**Results for crystals of space group R3m: minimum direct gaps**

For 17 crystals of space group R3m, the minimum direct gaps were calculated in VASP with PBE0, and the table collects the results. The geometries used here came from an earlier relaxation with PBE+D3(BJ). The mean atomic mass needed no calculation beyond the formula.

```
crystal      mean atomic mass (u)  minimum direct gap (eV)
Bi4Te3S3                      131                      1.2
Bi3SbSe6                      122                      0.8
InBiTeSe2                     122                      1.4
BiSb3Te3Se3                   119                      0.9
InSb3Te3Se3                   110                      1.2
In2TeSe                       109                      1.2
InBi3Se3S3                    107                      1.6
GePbAsP                        96                      1.7
Bi3SbS6                        94                      1.5
ScSbTeSe2                      90                      1.3
Ga2TeSe                        87                      1.4
VBiC2                          71                      1.7
MoSeS                          69                      3.0
Al2TeSe                        65                      2.7
MoS2                           53                      3.0
Mg2AsBr                        51                      1.5
Mg2PBr                         40                      1.9
```

A larger minimum direct gap tended to go with a lower mean atomic mass. One exception was InBiTeSe2: its minimum direct gap was larger than that of In2TeSe (1.4 eV against 1.2 eV), yet its mean atomic mass was higher (122 u against 109 u). Averaged over the 5 crystals that contain antimony, the minimum direct gap was 1.1 eV, compared with 1.9 eV for the others. The series Al2TeSe 2.7 eV, Ga2TeSe 1.4 eV, In2TeSe 1.2 eV differed in one element only, taken down a group, and the minimum direct gap fell throughout.